Table of computed distance to the site's neighbours, substitution energy, change in volume per atom and density of states near the Fermi level for gallium-doped crystals

The following table presents the distance to the site's neighbours, substitution energy, change in volume per atom and density of states near the Fermi level of 11 gallium-doped crystals, as calculated with r2SCAN+D3(BJ) using the unnamed plane-wave code.

\begin{tabular}{lrrrrrr}
\hline
crystal & crystal structure & defect & mean distance to neighbours (Å) & substitution energy (eV) & change in volume (\%) & DOS within 0.4 eV of the Fermi level (states/eV per atom) \\
\hline
Si4GeC3 & P-43m & Ga-doped, cell of 64 atoms & 2.14 & 1.0 & 0.34 & 0.1 \\
TiTe2 & CdI2 type & Ga-doped, cell of 27 atoms & 2.80 & 2.5 & 1.05 & 0.5 \\
Ru2B3 & P6\_3/mmc & Ga-doped, cell of 40 atoms & 2.32 & 2.1 & 2.68 & 0.2 \\
Nb3In & Pm-3n & Ga-doped, cell of 32 atoms & 2.87 & -0.7 & -0.94 & 1.2 \\
Ti3In & P6\_3/mmc & Ga-doped, cell of 24 atoms & 2.85 & -0.6 & -1.61 & 1.1 \\
TiNbAl6 & C2/m & Ga-doped, cell of 24 atoms & 2.80 & 0.0 & -0.23 & 0.3 \\
Al3Ru2 & I4/mmm & Ga-doped, cell of 45 atoms & 2.76 & 0.6 & 0.03 & 0.3 \\
Ti2SiGe & Pmmm & Ga-doped, −1.2\% biaxial strain in the (100) plane, cell of 32 atoms & 2.76 & 0.1 & 0.22 & 0.6 \\
Nb2Sn2SeS7 & P3m1 & Ga-doped, cell of 36 atoms & 2.53 & 1.9 & 1.20 & 0.3 \\
In3Te4 & R-3m & Ga-doped, cell of 28 atoms & 2.96 & 0.4 & -1.09 & 0.2 \\
Nb2PdSe2S4 & C2/m & Ga-doped, cell of 45 atoms & 2.41 & 0.4 & 0.62 & 0.2 \\
\hline
\end{tabular}

In general, the substitution energy tends to be higher where the change in volume per atom is larger. One deviation concerns Ga-doped TiNbAl6 and Ga-doped In3Te4. The change in volume per atom is larger for Ga-doped TiNbAl6, at -0.23 % against -1.09 %, but the substitution energy of Ga-doped TiNbAl6, 0.0 eV, is lower than that of Ga-doped In3Te4, 0.4 eV. Among the crystals in the table, Ga-doped Ru2B3 has the largest change in volume per atom, at 2.68 %, and Ga-doped Ti3In has the smallest change in volume per atom, at -1.61 %. A comparison of averages gives a mean change in volume per atom of -1.21 % for the 3 crystals that contain indium, against 0.74 % for all other entries.

The defects are treated as neutral, and their energies refer to the exchange of atoms with the pure elements.